This table records the calculated lattice parameter a and density of states near the Fermi level for 18 crystals of the CdI2 type. All calculations were done with PBE in VASP.

```
crystal  a (Å)  DOS within 0.2 eV of the Fermi level (states/eV per atom)
Ta2C     3.123                                                      0.236
CoIr2    2.693                                                      1.127
Fe2Ni    2.522                                                      0.961
Al2Tl    3.144                                                      0.448
LiIn2    3.342                                                      0.315
Al2Ga    2.878                                                      0.376
Co2Pd    2.629                                                      0.900
Al2Ni    2.808                                                      0.427
Nb2C     3.135                                                      0.456
Ti2Co    2.886                                                      1.202
Ni2Cu    2.505                                                      1.380
Mg2Co    2.951                                                      0.570
CoGe2    3.032                                                      0.700
FeCo2    2.507                                                      1.000
NiGe2    3.129                                                      0.394
V2B      2.941                                                      0.811
Nb2Si    3.395                                                      0.534
Al2In    3.055                                                      0.438
```

Nb2Si gave the largest lattice parameter a of all the crystals listed (3.395 Å), and Ni2Cu gave the smallest lattice parameter a (2.505 Å). On the whole, the density of states near the Fermi level was lower where the lattice parameter a was larger, although the tendency was not strict. Nb2Si did not follow this tendency. Its lattice parameter a was larger than that of Al2Ga (3.395 Å against 2.878 Å), yet its density of states near the Fermi level was higher, at 0.534 states/eV per atom against 0.376 states/eV per atom.